## Lattice parameter c, minimum optical phonon frequency and volume per atom for a set of crystals of space group I-42m that contain sulfur

Using PET-MAD-S 1.6+D3(BJ) in UPET, I worked out the lattice parameter c, minimum optical phonon frequency and volume per atom for 6 crystals of space group I-42m that contain sulfur, and these calculated values make up the table below.

```
crystal	c (Å)	min. optical phonon at Γ (cm⁻¹)	volume per atom (Å³)
Cu2HgSiS4	10.20	42.6	18.853
GaCd2AgS4	10.89	40.6	23.022
GaCd2AuS4	10.98	-44.8	22.851
GaCd2CuS4	11.23	58.7	21.459
Li2GaInS4	11.33	91.9	20.740
K3PS4	11.89	-37.6	32.833
```

Of the crystals in the table, Li2GaInS4 has the highest minimum optical phonon frequency (91.9 cm⁻¹) and GaCd2AuS4 has the lowest minimum optical phonon frequency (−44.8 cm⁻¹). On the whole, crystals with a higher minimum optical phonon frequency have a smaller volume per atom, although the pattern is not perfect.

GaCd2AgS4 and GaCd2AuS4 are a case where the tendency fails, since GaCd2AgS4 has the higher minimum optical phonon frequency (40.6 cm⁻¹ compared with −44.8 cm⁻¹) but a volume per atom that is larger (23.022 Å³ compared with 22.851 Å³). Going down the group in the series GaCd2CuS4 58.7 cm⁻¹, GaCd2AgS4 40.6 cm⁻¹, GaCd2AuS4 −44.8 cm⁻¹, the minimum optical phonon frequency goes down at every step.

Where the table gives a negative phonon frequency, this is to be understood as an imaginary one, and it implies that the crystal is not stable in the structure shown.